The band gap and mean nearest-neighbour distance of crystals of space group P3m1 that contain oxygen

Calculations with the unnamed code at the PBE level furnish the band gap and mean nearest-neighbour distance of the 7 crystals of space group P3m1 that contain oxygen collected in the following table. The mean atomic mass requires no calculation, being determined by the composition. These results do not show that all of the crystals can be made. Some of them have so far been described only on paper.

| crystal | mean atomic mass (u) | band gap (eV) | mean nearest-neighbour distance (Å) |
|---|---|---|---|
| AlInCu2O4 | 42 | 0.0 | 1.9708 |
| InCuO2 | 53 | 0.0 | 2.0857 |
| CdCo3O4 | 44 | 0.0 | 1.9841 |
| AlCuO2 | 31 | 0.0 | 1.8371 |
| Ba2Ti3PbO9 | 51 | 2.6 | 2.0355 |
| La2Lu2Y2O9 | 63 | 3.6 | 2.3152 |
| LaLuO3 | 72 | 4.1 | 2.2910 |

The mean nearest-neighbour distance is largest for La2Lu2Y2O9, with 2.3152 Å, and smallest for AlCuO2, with 1.8371 Å. On the whole, crystals with a higher mean atomic mass also have a larger mean nearest-neighbour distance, though the tendency is not without exceptions. Compare LaLuO3 with La2Lu2Y2O9: the mean atomic mass is higher for LaLuO3 (72 u, against 63 u), whereas the mean nearest-neighbour distance is smaller (2.2910 Å, against 2.3152 Å).